This table holds minimum direct gaps for 6 crystals that contain gallium. The values come from M06-SX calculations in VASP. The structures were relaxed beforehand with r2SCAN. The mean atomic mass is not a calculated result but follows from the formula.

```
crystal            mean atomic mass (u)  minimum direct gap (eV)
Be2GaCuS4 (I-42m)                  34.9                     3.85
NbGaO4 (I-4m2)                     37.8                     4.09
Ga4SeC2S (I-4)                     51.7                     2.35
GaBAsP (R3m)                       46.6                     1.15
GaP (zinc blende)                  50.3                     2.92
GaN (wurtzite)                     41.9                     3.58
```

The minimum direct gap ranges from 1.15 eV for GaBAsP to 4.09 eV for NbGaO4. Crystals with a larger minimum direct gap mostly have a lower mean atomic mass. NbGaO4 runs against this: its minimum direct gap is larger than that of Be2GaCuS4 (4.09 eV against 3.85 eV), but its mean atomic mass is higher (37.8 u against 34.9 u).